Crystals of space group I4/mmm: longitudinal speed of sound and Poisson's ratio

The table lists the longitudinal speed of sound and Poisson's ratio of 11 crystals of space group I4/mmm, calculated with PBEsol in CP2K. Unlike the other columns, the mean atomic mass comes from the formula alone, not from the calculations.

| crystal | longitudinal speed of sound (km/s) | mean atomic mass (u) | Poisson's ratio |
|---|---|---|---|
| Sn | 2.88 | 119 | 0.412 |
| Cs2Cd2Br5Cl | 3.22 | 93 | 0.291 |
| Hf2Nb2PC2N | 6.64 | 76 | 0.244 |
| LiHf2 | 2.98 | 121 | 0.231 |
| Sr4Sb2O | 4.18 | 87 | 0.224 |
| Li3Cl2F | 5.45 | 18 | 0.208 |
| Al2Ru | 7.44 | 52 | 0.206 |
| NbGe2 | 6.15 | 79 | 0.187 |
| TaAl3 | 6.34 | 65 | 0.182 |
| TiAl3 | 8.21 | 32 | 0.172 |
| NbAl3 | 7.75 | 43 | 0.171 |

In most cases, a crystal with a higher longitudinal speed of sound shows a lower Poisson's ratio. The tendency does not hold for Hf2Nb2PC2N and Li3Cl2F. Although Hf2Nb2PC2N has a higher longitudinal speed of sound (6.64 km/s against 5.45 km/s), its Poisson's ratio is higher than that of Li3Cl2F (0.244 against 0.208). Of all entries, TiAl3 has the highest longitudinal speed of sound, at 8.21 km/s, and Sn the lowest longitudinal speed of sound, at 2.88 km/s.